### Density and lattice thermal conductivity at 300 K for a set of crystals of space group Pmn2_1

For 9 crystals of space group Pmn2_1, the density and lattice thermal conductivity at 300 K below were computed with PBEsol using the unnamed code.

| crystal | density (g/cm³) | lattice thermal conductivity at 300 K (W/(m K)) |
|---|---|---|
| AlInP2 | 3.7 | 26.89 |
| CdZnS2 | 4.6 | 9.91 |
| GaAlN2 | 4.7 | 128.38 |
| GaAlSb2 | 4.9 | 26.05 |
| ZnBeSe2 | 5.0 | 18.10 |
| Ga2SbAs | 5.5 | 16.92 |
| In2SbAs | 5.7 | 9.17 |
| ZrGeO4 | 5.7 | 9.83 |
| ZnCdO2 | 6.4 | 9.01 |

Where the lattice thermal conductivity at 300 K is higher, the density tends to be lower. The trend fails for GaAlSb2 against CdZnS2. With the higher lattice thermal conductivity at 300 K (26.05 W/(m K) against 9.91 W/(m K)), GaAlSb2 has the higher density (4.9 g/cm³ against 4.6 g/cm³). Similar in lattice thermal conductivity at 300 K, at 9.91 W/(m K) and 9.83 W/(m K), CdZnS2 and ZrGeO4 differ clearly in density, at 4.6 g/cm³ and 5.7 g/cm³.